The 9 crystals that contain hafnium in the table were treated with r2SCAN in GPAW, and their densities of states near the Fermi level are given as calculated. The crystal structures had been relaxed beforehand with PBEsol. The column of mean atomic mass is fixed by the composition and does not depend on the calculations.

```
crystal              mean atomic mass (u)  DOS within 0.2 eV of the Fermi level (states/eV per atom)
HfVN2 (P-6m2)                       64.36                                                      0.432
HfZn2 (cubic Laves)                103.08                                                      1.032
HfNiGe2 (Pmn2_1)                    95.61                                                      0.361
HfTi (R-3m)                        113.18                                                      1.474
HfTiSi4 (F222)                      56.45                                                      0.314
HfFe2 (cubic Laves)                 96.73                                                      0.481
HfSi2 (Cmcm)                        78.22                                                      0.200
ZrHfN2 (P-6m2)                      74.43                                                      0.250
ZrHf2WC4 (C2/m)                     85.01                                                      0.276
```

At the top of the density of states near the Fermi level scale stands HfTi with 1.474 states/eV per atom, at the bottom HfSi2 with 0.200 states/eV per atom. Crystals with a higher density of states near the Fermi level tend to have a higher mean atomic mass as well. The trend does not hold for HfVN2 relative to ZrHf2WC4. The density of states near the Fermi level is higher for HfVN2 (0.432 states/eV per atom) than for ZrHf2WC4 (0.276 states/eV per atom), while the mean atomic mass is lower for HfVN2 (64.36 u) than for ZrHf2WC4 (85.01 u).